The table lists density and mean nearest-neighbour distance for 16 crystals of space group Cmcm that contain oxygen. All values were calculated with LDA in CP2K 2026.2.

```
crystal,density (g/cm³),mean nearest-neighbour distance (Å)
Ge3SO6,4.066,1.7484
MgTi2O5,3.751,1.8745
CrNiO4,4.597,1.6904
CaSO4,3.089,1.6219
Sn3SO6,4.947,1.8355
TiAl2O5,3.822,1.8381
VCdO3,4.481,1.8432
VCrO4,4.216,1.7384
CdAgPO4,6.234,1.7446
ZrAl2O5,4.318,1.8714
CrPO4,4.106,1.5968
CrAsO4,4.967,1.7360
BiPO4,6.433,1.6828
Al2O3,4.265,1.8524
CdAgAsO4,6.594,1.8514
MgZr2O5,4.533,2.0113
```

CdAgAsO4 has the highest density in the table, 6.594 g/cm³. The lowest density belongs to CaSO4, with 3.089 g/cm³. The density and the mean nearest-neighbour distance show no clear relation in this table.